# Calculated density and formation energy of crystals that contain antimony

The density and formation energy given here for 9 crystals that contain antimony were calculated, with PBE as the method and VASP as the code.

| crystal | structure | density (g/cm³) | formation energy (eV/atom) |
|---|---|---|---|
| In7Ag4Sb | R3m | 7.333 | -0.02 |
| Nb6GaSb | P-4m2 | 8.652 | -0.23 |
| Al3Ga4InSb8 | P3m1 | 4.866 | -0.14 |
| In2SbAs | Pmn2_1 | 5.371 | -0.17 |
| Ga7Sb2As5 | R3m | 5.133 | -0.27 |
| Na3Sb | Fm-3m | 2.969 | -0.42 |
| Cu4SnSb10 | R3m | 5.325 | 0.16 |
| InBiSb2Te4Se2 | Pm | 6.169 | -0.23 |
| YScSb4 | Amm2 | 6.587 | -0.59 |

Sorting by the density does not put the formation energy in any recognisable order here. In2SbAs and Cu4SnSb10 have nearly the same density (5.371 g/cm³ and 5.325 g/cm³), but clearly different formation energy: -0.17 eV/atom against 0.16 eV/atom.